## Calculated band gaps for crystals that contain indium

We calculate the band gaps of 16 crystals that contain indium with PBE+D3(BJ), using VASP, and collect the results below. We relax all structures with r2SCAN before these calculations. The mean atomic mass does not come from the calculations. It follows directly from the formula.

| crystal | structure | mean atomic mass (u) | band gap (eV) |
|---|---|---|---|
| Al7InN8 | P3m1 | 26 | 3.204 |
| AlIn2BN4 | Cm | 40 | 0.667 |
| InAlN2 | Pmc2_1 | 42 | 1.374 |
| AlInS3 | Cc | 48 | 1.734 |
| In2O3 | R-3c | 56 | 1.174 |
| GaInS3 | Cc | 56 | 1.393 |
| InN | wurtzite | 64 | 0.000 |
| AlIn2BAs4 | Cm | 71 | 0.000 |
| AlGaInAs3 | P3m1 | 73 | 0.210 |
| AlInSbP | R3m | 74 | 0.152 |
| InCdS2Br | C2/m | 74 | 1.436 |
| In3AsP2 | P3m1 | 80 | 0.170 |
| In2Se3 | R-3c | 93 | 0.000 |
| AlIn2BSb4 | Cm | 94 | 0.000 |
| AlGa2InSb4 | R3m | 96 | 0.000 |
| In5Bi2AsP2 | Cm | 113 | 0.000 |

The mean atomic mass and the band gap mostly move in opposite directions across the table. One exception is In3AsP2 compared with InN. Its mean atomic mass is higher (80 u against 64 u), while its band gap is larger (0.170 eV against 0.000 eV). The pair of InCdS2Br and AlIn2BN4 likewise runs against the trend. Although InCdS2Br has a higher mean atomic mass (74 u, against 40 u), its band gap is larger, at 1.436 eV compared with 0.667 eV for AlIn2BN4. Splitting the table, the 3 crystals that contain sulfur give a mean band gap of 1.521 eV, the remaining ones 0.535 eV.